Density and volume per atom for a set of crystals of space group P-6m2

For this exercise I calculated the density and volume per atom of 9 crystals of space group P-6m2 with rVV10, running the unnamed code, and collected the results in the table below. Only the mean atomic mass is not a calculated result here. The formula determines it.

```
crystal     mean atomic mass (u)  density (g/cm³)  volume per atom (Å³)
ScB5N6                        15            2.481                 10.21
AlBP2                         25            1.891                 21.89
BeSnS2                        48            3.223                 24.71
NbW2MoS8                      68            5.948                 18.91
SnSeS                         77            5.212                 24.40
ReWS4                         83            7.428                 18.57
MgPbSe2                       97            4.803                 33.66
TiTaTe2Se2                   107            6.954                 25.55
WMo3Te8                      124            7.766                 26.60
```

Of all entries, MgPbSe2 has the largest volume per atom, at 33.66 Å³, and ScB5N6 the smallest, at 10.21 Å³. A larger volume per atom tends to come with a higher mean atomic mass here, although the pattern is not strict. Among the exceptions I count BeSnS2 and ReWS4. Here the crystal with the larger volume per atom, BeSnS2 (24.71 Å³ against 18.57 Å³), has the lower mean atomic mass (48 u against 83 u). Averaged over the 3 crystals that contain selenium, the volume per atom is 27.87 Å³, against 20.15 Å³ for the rest.